Calculated density and minimum optical phonon frequency of crystals that contain silver

Calculations with MACE-MPA-0 in MACE 0.3.16 have now been completed for 10 crystals that contain silver, and the table presents the resulting density and minimum optical phonon frequency.

| crystal | structure | density (g/cm³) | min. optical phonon at Γ (cm⁻¹) |
|---|---|---|---|
| Ag6PbO5 | I4mm | 7.7 | -44 |
| Ag2Sb2Te3S3 | Cm | 5.3 | -26 |
| TaAgS3 | R3c | 6.3 | 31 |
| InCd2Ag4Pd | R-3m | 9.6 | 43 |
| AgBiS2 | R-3m | 7.0 | 53 |
| NiCuAgSn | Pmn2_1 | 9.4 | 58 |
| SrZrGa2Ag2 | Imm2 | 6.7 | 60 |
| GaInAg2O4 | C2/m | 6.9 | 69 |
| AlAgGe | half-Heusler | 5.8 | 104 |
| TiAlAg | I4mm | 6.2 | 124 |

A comparison of density and minimum optical phonon frequency across the table reveals no clear trend. The highest density in the table belongs to InCd2Ag4Pd (9.6 g/cm³), the lowest to Ag2Sb2Te3S3 (5.3 g/cm³).

In the phonon table, negative frequencies denote imaginary modes, which indicate that the structure is not stable in this form. It should be stated that calculations of this kind do not establish whether all of these crystals can be made, and some of them exist only on paper.